# Table of band gaps for crystals that contain platinum

We consider 6 crystals that contain platinum. Their band gaps were computed in VASP at the rMS-RPBEl level and are listed below. The crystal structures had been relaxed beforehand with r2SCAN+D3(BJ). The mean atomic mass in the table was not computed. It is fixed by the chemical formula.

| crystal | structure | mean atomic mass (u) | band gap (eV) |
|---|---|---|---|
| Pt2SeS3 | P-3m1 | 94.22 | 0.54 |
| Pt2Se3S | P-3m1 | 109.86 | 0.00 |
| PtSe2 | CdI2 type | 117.67 | 0.00 |
| PtSeS | P3m1 | 102.04 | 0.19 |
| PtTeSe | P-3m1 | 133.88 | 0.00 |
| PtS2 | CdI2 type | 86.40 | 0.79 |

An inverse trend is visible. Crystals with a larger band gap mostly show a lower mean atomic mass.